## Calculated mean nearest-neighbour distance, minimum direct gap and surface energy of films that contain nitrogen

For 9 films that contain nitrogen, the mean nearest-neighbour distance, minimum direct gap and surface energy were calculated with Quantum ESPRESSO 7.5 at the PBE level. The results are given in the table.

| crystal | crystal structure | film | mean nearest-neighbour distance (Å) | minimum direct gap (eV) | surface energy (J/m²) |
|---|---|---|---|---|---|
| Al2PN(11-20) | P3m1 | 7.0 Å | 1.972 | 1.531 | 0.36 |
| GaAlN2(11-20) | P3m1 | 6.3 Å | 1.855 | 2.173 | 1.88 |
| SrZn2N2(11-20) | P-3m1 | 7.1 Å | 2.147 | 0.340 | 0.98 |
| In3AsPN(11-20) | P3m1 | 8.1 Å | 2.362 | 0.620 | 0.33 |
| InAlN2(100) | Pna2_1 | 5.8 Å | 1.879 | 1.424 | 1.44 |
| Li2CN2(100) | I4/mmm | 7.4 Å | 1.548 | 3.580 | 0.36 |
| Sc2InN3(10-10) | P-3m1 | 8.5 Å | 2.095 | 0.319 | 2.61 |
| ScN(11-20) | P6_3/mmc | 9.2 Å | 2.091 | 0.865 | 1.40 |
| YAl2InN4(11-20) | P3m1 | 8.5 Å | 1.945 | 1.315 | 0.91 |

The extremes of the minimum direct gap are given by Li2CN2(100) with 3.580 eV at the upper end and by Sc2InN3(10-10) with 0.319 eV at the lower end. A tendency is observed for the mean nearest-neighbour distance to be smaller where the minimum direct gap is larger. A departure from this tendency is seen for In3AsPN(11-20) and Sc2InN3(10-10). Although the minimum direct gap of In3AsPN(11-20) (0.620 eV) is larger than that of Sc2InN3(10-10) (0.319 eV), its mean nearest-neighbour distance is larger, at 2.362 Å against 2.095 Å.